The table below lists the maximum atomic spin moment and mean nearest-neighbour distance of 19 sheets that contain vanadium, all calculated with PBEsol in GPAW 26.7.0.

\begin{tabular}{lrr}
\hline
crystal & max. spin moment of an atom (μB) & mean nearest-neighbour distance (Å) \\
\hline
V2SiO2 & 0.415 & 1.904 \\
TiVSe2S2 & 0.436 & 2.400 \\
VSnSe4 & 0.452 & 2.525 \\
TaNbV2As4Br4 & 0.670 & 2.522 \\
V2Te3S & 0.701 & 2.495 \\
TaVAs2Br2 & 0.712 & 2.528 \\
YVS6 & 0.729 & 2.279 \\
TaVSe2S2 & 0.848 & 2.421 \\
V3SnS8 & 0.890 & 2.383 \\
Hf3VS8 & 0.965 & 2.450 \\
HfTiV2O8 & 0.965 & 1.960 \\
VBrN & 1.058 & 2.151 \\
Zr2VWSe8 & 1.086 & 2.554 \\
Ta2NbVTeSe7 & 1.155 & 2.552 \\
Ta2V2TeSe7 & 1.203 & 2.527 \\
HfVTe2Se2 & 1.328 & 2.603 \\
VBrO & 1.802 & 2.138 \\
V2TeSe2 & 1.825 & 2.519 \\
VCr2CoCl12 & 2.689 & 2.284 \\
\hline
\end{tabular}

There is no obvious trend linking mean nearest-neighbour distance to maximum atomic spin moment among these crystals.